We begin with a table of 7 point defects in crystals that contain sulfur and their gap between filled and empty levels and maximum atomic spin moment. The values come from calculations with optB88-vdW, carried out in SIESTA. The crystal structures were relaxed beforehand with PBE, a different method from the one used for these values.

| crystal | crystal structure | defect | gap between filled and empty levels (eV) | max. spin moment of an atom (μB) |
|---|---|---|---|---|
| Sn2SeS3 | R-3m | As-doped, cell of 24 atoms | 0.000 | 0.39 |
| LiAl5S8 | F-43m | Al vacancy (6-fold site), cell of 27 atoms | 0.294 | 0.43 |
| BaSeS | Cc | As-doped, cell of 24 atoms | 0.190 | 0.48 |
| KCrS2 | R-3m | S vacancy, cell of 27 atoms | 0.000 | 3.35 |
| MnS | R-3m | Fe-doped, cell of 28 atoms | 0.000 | 4.26 |
| CdS | I-4m2 | 12.5% Mn, +2% biaxial strain in the (001) plane | 0.624 | 4.52 |
| Cr2CdS4 | spinel | Au-doped, cell of 28 atoms | 0.000 | 3.02 |

The maximum atomic spin moment of CdS with 12.5% Mn, 4.52 μB, is the largest in the table, while that of As-doped Sn2SeS3, 0.39 μB, is the smallest. In this table the gap between filled and empty levels and the maximum atomic spin moment show no clear relation to each other.